Crystals that contain cadmium: basal-plane lattice thermal conductivity at 300 K and mean nearest-neighbour distance

The table lists the basal-plane lattice thermal conductivity at 300 K and mean nearest-neighbour distance of 11 crystals that contain cadmium, calculated with PBEsol in VASP 6.6.1.

| crystal | basal-plane lattice thermal conductivity at 300 K (W/(m K)) | mean nearest-neighbour distance (Å) |
|---|---|---|
| ZnCdSeS (R3m) | 10.65 | 2.441 |
| Zn5CdSe2S4 (P3m1) | 10.04 | 2.350 |
| Zn3CdSe4 (P-4m2) | 8.46 | 2.470 |
| CdGeAs2 (I-42d) | 6.91 | 2.494 |
| Ga2CdS4 (I-4) | 6.87 | 2.319 |
| ZnCd2SeS2 (I-4m2) | 6.59 | 2.456 |
| Cd3TeS2 (I-4m2) | 5.16 | 2.587 |
| Cd3Te2Se (I-4m2) | 4.64 | 2.734 |
| Cd2HgS3 (I-4m2) | 2.53 | 2.530 |
| Cd2HgTe3 (P3m1) | 2.45 | 2.814 |
| CsCd4P3 (P4/mmm) | 1.47 | 2.774 |

- The basal-plane lattice thermal conductivity at 300 K ranges from 1.47 W/(m K) for CsCd4P3 to 10.65 W/(m K) for ZnCdSeS.
- Crystals with a higher basal-plane lattice thermal conductivity at 300 K mostly have a smaller mean nearest-neighbour distance.
- ZnCdSeS and Ga2CdS4 go against it. Although the basal-plane lattice thermal conductivity at 300 K of ZnCdSeS (10.65 W/(m K)) is higher than that of Ga2CdS4 (6.87 W/(m K)), its mean nearest-neighbour distance (2.441 Å) is larger than the 2.319 Å of Ga2CdS4.
- For the 4 crystals that contain zinc, the mean basal-plane lattice thermal conductivity at 300 K is 8.94 W/(m K). For the rest it is 4.29 W/(m K).